Minimum direct gap and maximum zone-centre phonon frequency without LO shift for a set of crystals that contain oxygen

Listed below are 12 crystals that contain oxygen. For each, the minimum direct gap and maximum zone-centre phonon frequency without LO shift were obtained by calculation with PBEsol in Quantum ESPRESSO.

```
crystal    structure  minimum direct gap (eV)  max. phonon at Γ, no LO shift (cm⁻¹)
SiGeO4         F-43m                     4.27                               1144.82
ScGaO3           R32                     3.97                                647.64
CaMgO4        P2_1/c                     3.55                                894.25
NaPCO            R3m                     3.22                               1824.28
TlNO3            R3m                     3.02                               1323.53
TiO2        P4_2/nmc                     2.49                                670.22
MgTaNbO6     P-42_1m                     2.48                                871.13
Li2NbSbO6     P4/mmm                     2.02                                890.09
Ba2ScNbO6       Amm2                     1.51                                731.44
SnSb2O6        P-31m                     1.46                                618.43
InAgGe2O6        R-3                     1.05                                588.33
LiCoSeO          R3m                     0.72                                396.17
```

Crystals with a higher maximum zone-centre phonon frequency without LO shift tend to have a larger minimum direct gap as well. Of Li2NbSbO6 and ScGaO3, it is Li2NbSbO6 that has the higher maximum zone-centre phonon frequency without LO shift (890.09 cm⁻¹, against 647.64 cm⁻¹ for ScGaO3). Its minimum direct gap, however, is smaller: 2.02 eV against 3.97 eV. For CaMgO4 and Li2NbSbO6, nearly equal values of maximum zone-centre phonon frequency without LO shift (894.25 cm⁻¹, 890.09 cm⁻¹) are accompanied by clearly different values of minimum direct gap (3.55 eV, 2.02 eV).